# Crystals that contain germanium compared by elastic constant C13, Poisson's ratio, bulk modulus and density

The following values of the elastic constant C13, Poisson's ratio, bulk modulus and density refer to 8 crystals that contain germanium and were obtained from PET-MAD-S 1.6 calculations performed with UPET 0.3.1.

<table>
<tr><th>crystal</th><th>structure</th><th>C13 (GPa)</th><th>Poisson's ratio</th><th>bulk modulus (GPa)</th><th>density (g/cm³)</th></tr>
<tr><td>BeGeAs2</td><td>I-42d</td><td>45</td><td>0.21</td><td>70.0</td><td>4.8</td></tr>
<tr><td>Si9Ge5</td><td>R3m</td><td>39</td><td>0.24</td><td>81.0</td><td>3.5</td></tr>
<tr><td>In4GeSb2Se</td><td>I-42m</td><td>38</td><td>0.32</td><td>45.6</td><td>5.5</td></tr>
<tr><td>Si5Ge6C</td><td>P3m1</td><td>37</td><td>0.25</td><td>85.7</td><td>4.1</td></tr>
<tr><td>Si3Ge</td><td>P3m1</td><td>35</td><td>0.24</td><td>84.1</td><td>3.1</td></tr>
<tr><td>Si4GeSn5</td><td>R3m</td><td>35</td><td>0.29</td><td>55.0</td><td>4.7</td></tr>
<tr><td>Si5Ge6Sn3</td><td>R3m</td><td>34</td><td>0.27</td><td>63.9</td><td>4.6</td></tr>
<tr><td>Ge2TeSe</td><td>P4/mmm</td><td>9</td><td>0.23</td><td>55.8</td><td>5.9</td></tr>
</table>

At the upper end of the density values stands Ge2TeSe, with 5.9 g/cm³. At the lower end stands Si3Ge, with 3.1 g/cm³. In general, a higher bulk modulus goes together with a lower density in this set, although the relation is not strict. BeGeAs2 and Si4GeSn5 illustrate that the relation is not strict: BeGeAs2 has the higher bulk modulus of the two (70.0 GPa against 55.0 GPa), yet the higher density (4.8 g/cm³ against 4.7 g/cm³). Averaged over the 5 crystals that contain silicon, the density is 4.0 g/cm³. For the others it is 5.4 g/cm³.